### Calculated maximum zone-centre phonon frequency without LO shift, minimum optical phonon frequency and volume per atom of crystals of space group Pm

The table below lists the maximum zone-centre phonon frequency without LO shift, minimum optical phonon frequency and volume per atom of 15 crystals of space group Pm, all calculated with SevenNet-l3i5+D3(BJ) in SevenNet.

```json
[
  {"crystal": "BiSb3Te4Se2", "max. phonon at Γ, no LO shift (cm⁻¹)": 174, "min. optical phonon at Γ (cm⁻¹)": 39.73, "volume per atom (Å³)": 29.9},
  {"crystal": "GaInSe2", "max. phonon at Γ, no LO shift (cm⁻¹)": 261, "min. optical phonon at Γ (cm⁻¹)": 33.75, "volume per atom (Å³)": 27.0},
  {"crystal": "PtSnSe2S2", "max. phonon at Γ, no LO shift (cm⁻¹)": 285, "min. optical phonon at Γ (cm⁻¹)": 71.29, "volume per atom (Å³)": 21.2},
  {"crystal": "TiPtSe2S2", "max. phonon at Γ, no LO shift (cm⁻¹)": 315, "min. optical phonon at Γ (cm⁻¹)": 45.43, "volume per atom (Å³)": 19.3},
  {"crystal": "CsNaH2O2", "max. phonon at Γ, no LO shift (cm⁻¹)": 3723, "min. optical phonon at Γ (cm⁻¹)": -220.41, "volume per atom (Å³)": 18.0},
  {"crystal": "BaSrTe2O6", "max. phonon at Γ, no LO shift (cm⁻¹)": 711, "min. optical phonon at Γ (cm⁻¹)": 28.74, "volume per atom (Å³)": 17.5},
  {"crystal": "ZnSn5O6", "max. phonon at Γ, no LO shift (cm⁻¹)": 478, "min. optical phonon at Γ (cm⁻¹)": 46.86, "volume per atom (Å³)": 17.5},
  {"crystal": "WMo3S8", "max. phonon at Γ, no LO shift (cm⁻¹)": 458, "min. optical phonon at Γ (cm⁻¹)": 68.46, "volume per atom (Å³)": 17.3},
  {"crystal": "La2Lu2N3F3", "max. phonon at Γ, no LO shift (cm⁻¹)": 619, "min. optical phonon at Γ (cm⁻¹)": 51.46, "volume per atom (Å³)": 15.5},
  {"crystal": "La2Sc2N3F3", "max. phonon at Γ, no LO shift (cm⁻¹)": 663, "min. optical phonon at Γ (cm⁻¹)": 56.71, "volume per atom (Å³)": 14.9},
  {"crystal": "Li2C2SN2O", "max. phonon at Γ, no LO shift (cm⁻¹)": 2235, "min. optical phonon at Γ (cm⁻¹)": 81.10, "volume per atom (Å³)": 14.7},
  {"crystal": "AlGaIn6N8", "max. phonon at Γ, no LO shift (cm⁻¹)": 695, "min. optical phonon at Γ (cm⁻¹)": 65.01, "volume per atom (Å³)": 14.5},
  {"crystal": "Si4GeSnN8", "max. phonon at Γ, no LO shift (cm⁻¹)": 1020, "min. optical phonon at Γ (cm⁻¹)": 82.84, "volume per atom (Å³)": 11.7},
  {"crystal": "SiGePb2O8", "max. phonon at Γ, no LO shift (cm⁻¹)": 807, "min. optical phonon at Γ (cm⁻¹)": 77.29, "volume per atom (Å³)": 11.3},
  {"crystal": "Si2GeSnO8", "max. phonon at Γ, no LO shift (cm⁻¹)": 895, "min. optical phonon at Γ (cm⁻¹)": 148.70, "volume per atom (Å³)": 9.3}
]
```

The volume per atom is largest for BiSb3Te4Se2, at 29.9 Å³, and smallest for Si2GeSnO8, at 9.3 Å³. Broadly speaking, the crystals with a higher minimum optical phonon frequency are those with a smaller volume per atom, though the link is a tendency rather than a rule. A case that runs against it is PtSnSe2S2, whose minimum optical phonon frequency of 71.29 cm⁻¹ exceeds the 51.46 cm⁻¹ of La2Lu2N3F3, while its volume per atom of 21.2 Å³ is larger than the value for La2Lu2N3F3, 15.5 Å³. Once more the tendency fails for BiSb3Te4Se2 and CsNaH2O2. Of the two, BiSb3Te4Se2 shows the higher minimum optical phonon frequency, 39.73 cm⁻¹ against −220.41 cm⁻¹, but BiSb3Te4Se2's volume per atom of 29.9 Å³ is larger than the value of 18.0 Å³ obtained for CsNaH2O2.

A reader working through the table will find that a few phonon frequencies are negative. Each of these represents an imaginary frequency, and so the corresponding structure is not stable in this form.